For 15 crystals of three elements, the minimum direct gap and mean nearest-neighbour distance were calculated with LDA. The calculations were run in CP2K, and the results are collected in the table below. The column of mean atomic masses is derived from the formula, not from the calculations.

```
crystal    structure  mean atomic mass (u)  minimum direct gap (eV)  mean nearest-neighbour distance (Å)
Sb4TeSe5          Cm                   101                     0.45                               2.8350
Ge2Pb3Te5       R-3m                   140                     0.50                               3.0479
CaCd2P2        P-3m1                    65                     0.84                               2.6556
MoTeS             Cm                    85                     1.01                               2.4854
NaAlTe2       I4/mcm                    76                     1.17                               2.8114
CdGeO3          R-3c                    47                     1.23                               1.9552
Al4AsP3         Amm2                    34                     1.35                               2.3609
B3PN2          I-4m2                    15                     1.56                               1.6587
Sc2InN3        I-4m2                    41                     1.98                               2.0868
Ca2IN           R-3m                    55                     2.32                               2.6479
B4PN3           R-3m                    15                     2.66                               1.5023
ZrTi3O8           Pm                    30                     3.19                               1.8402
CsMgBr3     P6_3/mmc                    79                     3.91                               2.8654
TiSi2O6         C222                    22                     4.31                               1.6281
AlPO4           Pnma                    20                     5.76                               1.5742
```

The table shows a tendency for the minimum direct gap to decrease as the mean atomic mass increases. The tendency does not hold for CsMgBr3 and Al4AsP3: CsMgBr3 has the higher mean atomic mass, 79 u against 34 u, but a larger minimum direct gap, 3.91 eV against 1.35 eV. The minimum direct gap ranges from 0.45 eV for Sb4TeSe5 to 5.76 eV for AlPO4.